The table lists maximum gap near the Fermi level and maximum atomic spin moment for 6 point defects in crystals that contain silicon, calculated with r2SCAN+D4 in VASP. All structures were relaxed with r2SCAN before these calculations.

<table>
<tr><th>crystal</th><th>crystal structure</th><th>defect</th><th>max. gap near the Fermi level (eV)</th><th>max. spin moment of an atom (μB)</th></tr>
<tr><td>Al2SiO5</td><td>P-1</td><td>Al vacancy (site 3 of 4), cell of 31 atoms</td><td>5.4</td><td>0.46</td></tr>
<tr><td>LiSi2N3</td><td>Cmc2_1</td><td>Si vacancy, cell of 35 atoms</td><td>4.2</td><td>1.06</td></tr>
<tr><td>ZnSiO3</td><td>Imm2</td><td>16.7% N</td><td>1.6</td><td>0.54</td></tr>
<tr><td>BaSi6N8</td><td>Imm2</td><td>12.5% C</td><td>2.3</td><td>0.34</td></tr>
<tr><td>SrSiO3</td><td>cubic perovskite</td><td>Sb-doped, cell of 40 atoms</td><td>2.3</td><td>0.32</td></tr>
<tr><td>SiN2</td><td>Pa-3</td><td>Sb-doped, cell of 24 atoms</td><td>3.0</td><td>0.24</td></tr>
</table>

Sorting by maximum atomic spin moment gives no recognisable pattern in maximum gap near the Fermi level. The Al vacancy in Al2SiO5 has the largest maximum gap near the Fermi level, 5.4 eV. ZnSiO3 with 16.7% N has the smallest, 1.6 eV.